## Calculated ionisation energy, electron affinity and band gap of films that contain sulfur

We look at the ionisation energy, electron affinity and band gap of 9 films that contain sulfur. The numbers are calculated, not measured. The method is PBE, and the program is CP2K 2026.2. The atomic positions and cells had already been relaxed with PBEsol.

| crystal | crystal structure | film | ionisation energy (eV) | electron affinity (eV) | band gap (eV) |
|---|---|---|---|---|---|
| KHS(010) | P2_1/m | 4.9 Å | 4.97 | 1.83 | 3.1 |
| SiS2(110) | I-42d | 9.7 Å | 6.71 | 4.28 | 2.4 |
| TaInSe2S2(001) | P2_1/c | 12.7 Å | 5.82 | 5.53 | 0.3 |
| ScAgS2(11-20) | R3m | 7.4 Å | 5.69 | 3.99 | 1.7 |
| Hg5Te2Se2S(11-20) | R3m | 8.8 Å | 5.06 | 4.27 | 0.8 |
| YNbSN2(11-20) | P-6m2 | 3.6 Å | 6.16 | 4.77 | 1.4 |
| NaYSO(11-20) | P3m1 | 4.2 Å | 4.87 | 2.20 | 2.7 |
| Pb5TeSe2S2(11-20) | R-3m | 8.6 Å | 4.65 | 3.53 | 1.1 |
| Cd4HgSe4S(11-20) | R3m | 8.6 Å | 5.57 | 4.26 | 1.3 |

Crystals with a higher ionisation energy mostly have a larger electron affinity as well. This is a tendency, not a strict rule. KHS(010) and Pb5TeSe2S2(11-20) do not fit the tendency. KHS(010) has a higher ionisation energy (4.97 eV, against 4.65 eV for Pb5TeSe2S2(11-20)). Its electron affinity is smaller all the same (1.83 eV, against 3.53 eV). Of all crystals in the table, SiS2(110) has the highest ionisation energy, at 6.71 eV. The lowest ionisation energy belongs to Pb5TeSe2S2(11-20), at 4.65 eV.